Calculations with PBEsol, carried out in GPAW 26.7.0, provide the distance to the site's neighbours, maximum gap near the Fermi level and change in volume per atom of the 8 point defects in crystals that contain germanium listed below.

| crystal | crystal structure | defect | mean distance to neighbours (Å) | max. gap near the Fermi level (eV) | change in volume (%) |
|---|---|---|---|---|---|
| GePbB2O6 | R-3 | Si-doped, cell of 40 atoms | 1.7077 | 2.21 | 4.18 |
| GeO2 | rutile | 6.25% F | 2.0770 | 0.89 | 3.55 |
| GeB12C2 | Cm | Si-doped, cell of 30 atoms | 2.1193 | 1.19 | 3.00 |
| SiGe | Imm2 | Sn-doped, cell of 30 atoms | 2.5632 | 0.33 | 1.49 |
| Si7Ge5 | Cm | 7.14% Al | 2.4520 | 0.27 | 0.94 |
| Ca2Ge | Pnma | 25% As | 3.1926 | 0.48 | -0.26 |
| Si3Ge | Cm | P-doped, cell of 24 atoms | 2.3522 | 0.40 | -1.49 |
| Si2Ge | Cm | B-doped, cell of 24 atoms | 2.1040 | 0.27 | -3.72 |

In general, crystals with a larger change in volume per atom also have a larger maximum gap near the Fermi level, although the relation is not strict. One exception is Sn-doped SiGe, compared with Ca2Ge with 25% As. Although the change in volume per atom of Sn-doped SiGe is larger (1.49 % against -0.26 %), its maximum gap near the Fermi level (0.33 eV) is smaller than that of Ca2Ge with 25% As (0.48 eV).